**Results for crystals of space group P6/mmm (Debye temperature and elastic constant C44)**

What follows are calculated Debye temperature and elastic constant C44 for 10 crystals of space group P6/mmm. I did the calculations in UPET at the PET-OMat-S level.

<table>
<tr><th>crystal</th><th>elastic Debye temperature (K)</th><th>C44 (GPa)</th></tr>
<tr><td>YRu3Pb2</td><td>246.23</td><td>54.07</td></tr>
<tr><td>Zr</td><td>299.36</td><td>33.86</td></tr>
<tr><td>LaYGa4Rh6</td><td>365.62</td><td>69.91</td></tr>
<tr><td>CaMnCo10</td><td>381.89</td><td>48.54</td></tr>
<tr><td>YCo6Ge6</td><td>446.65</td><td>65.85</td></tr>
<tr><td>TaFe6Si6</td><td>507.44</td><td>123.75</td></tr>
<tr><td>TaB2</td><td>637.66</td><td>223.66</td></tr>
<tr><td>YB2</td><td>767.16</td><td>163.52</td></tr>
<tr><td>NbB2</td><td>853.02</td><td>214.56</td></tr>
<tr><td>VB2</td><td>1111.93</td><td>210.87</td></tr>
</table>

VB2 comes out on top in Debye temperature at 1111.93 K, while YRu3Pb2 sits at the bottom with 246.23 K. Where the elastic constant C44 is higher, the Debye temperature is mostly higher as well. I'd point out TaB2 and VB2 as a counterexample. TaB2 has an elastic constant C44 of 223.66 GPa and VB2 one of 210.87 GPa, while their Debye temperatures are 637.66 K and 1111.93 K, so the Debye temperature of TaB2 is lower. The 4 crystals that contain boron have a mean Debye temperature of 842.44 K. For the others it is 374.53 K.